Minimum optical phonon frequency and Young's modulus for a set of crystals of four elements

Here you will find 16 crystals of four elements with their minimum optical phonon frequency and Young's modulus, each value calculated using PET-MAD-S 1.6 as implemented in UPET.

```
crystal             min. optical phonon at Γ (cm⁻¹)  Young's modulus (GPa)
CuAgHgI4 (P222)                               23.62                   17.8
Mg6TeSeS4 (P3m1)                              32.86                   50.9
Zn2HgTe2Se (Imm2)                             33.11                   55.8
Zn2Cd2SeS3 (P3m1)                             35.43                   59.1
Pb3TeSeS (P3m1)                               35.07                   60.1
AlSbP2Br2 (P2/m)                             -81.79                   60.3
In5SbAs3P (Cm)                                43.85                   64.7
Al2In4SbP5 (Cm)                               35.42                   80.8
Al8Sb3As2P3 (P3m1)                            31.76                   90.7
Zn3BeSeS3 (R3m)                               55.42                   96.2
Si3Ge3PbC (Cm)                                84.67                  129.1
Ru2SnSeS2 (Pc)                               107.41                  198.5
HfNb3Si2Ge2 (Pm)                             109.94                  206.2
Ta2Nb2AsP3 (Cm)                              119.26                  252.4
Nb2Mo2As3C (P3m1)                             97.43                  299.7
HfTi2TaN4 (Pmm2)                             148.60                  456.7
```

Looking down the table, you will see that a higher Young's modulus mostly comes with a higher minimum optical phonon frequency, although not in every case. There are exceptions, Zn2Cd2SeS3 among them. Its minimum optical phonon frequency (35.43 cm⁻¹) is higher than that of Al8Sb3As2P3 (31.76 cm⁻¹), while its Young's modulus (59.1 GPa) is lower than that of Al8Sb3As2P3 (90.7 GPa). A mean Young's modulus of 252.8 GPa is found for the 3 crystals that contain niobium, against 109.3 GPa for the remaining ones.

The phonon frequencies below follow the usual convention, with imaginary values printed as negative numbers. Their presence means this form of the structure is not stable.